Summary of band gaps in crystals of space group Cm that contain arsenic

For 10 crystals of space group Cm that contain arsenic, band gaps were calculated with optB88-vdW in SIESTA 5.4.2 and are tabulated below. These calculations use structures relaxed with PBEsol. The column of mean atomic mass needs no calculation, since the formula fixes it.

| crystal | mean atomic mass (u) | band gap (eV) |
|---|---|---|
| Al3Ga2InAs5P | 62 | 1.048 |
| Al2Ga4SbAs5 | 69 | 0.155 |
| Al6AsP5 | 33 | 1.583 |
| Ga3In3Sb2AsP3 | 80 | 0.000 |
| TaNb5AsP5 | 73 | 0.000 |
| AlGa2As3 | 65 | 0.739 |
| Al6As5P | 47 | 1.585 |
| AlGa2SbAs2 | 73 | 0.256 |
| Al3Ga2InAs6 | 65 | 0.867 |
| Ga3In3SbAs2P3 | 77 | 0.000 |

Broadly, a crystal with a larger band gap has a lower mean atomic mass. One case against the tendency is Al6As5P versus Al6AsP5: band gap 1.585 eV against 1.583 eV, but mean atomic mass 47 u against 33 u, so the mean atomic mass of Al6As5P is higher. The 7 crystals that contain aluminium have a mean band gap of 0.890 eV, the others one of 0.000 eV.